**Calculated volume per atom and density of crystals of two elements**

The volume per atom and density shown below were computed for 6 crystals of two elements using BLYP+D3(BJ) in VASP. The column for mean atomic mass is derived from the chemical formula rather than from the calculations.

```
crystal          volume per atom (Å³)  mean atomic mass (u)  density (g/cm³)
KF (rock salt)                  18.56                    29             2.60
MgS (rock salt)                 16.77                    28             2.79
Si3N4 (P-43m)                    9.85                    20             3.38
BaS (rock salt)                 32.88                    85             4.28
CuO (Cccm)                      11.03                    40             5.99
HgTe (I-4m2)                    28.50                   164             9.56
```

Crystals with a larger volume per atom tend to have a higher mean atomic mass as well. Among the departures from this tendency is KF. Its volume per atom of 18.56 Å³ exceeds the 11.03 Å³ of CuO, whereas its mean atomic mass (29 u) is lower than the 40 u found for CuO. Of all entries, BaS shows the largest volume per atom and Si3N4 the smallest.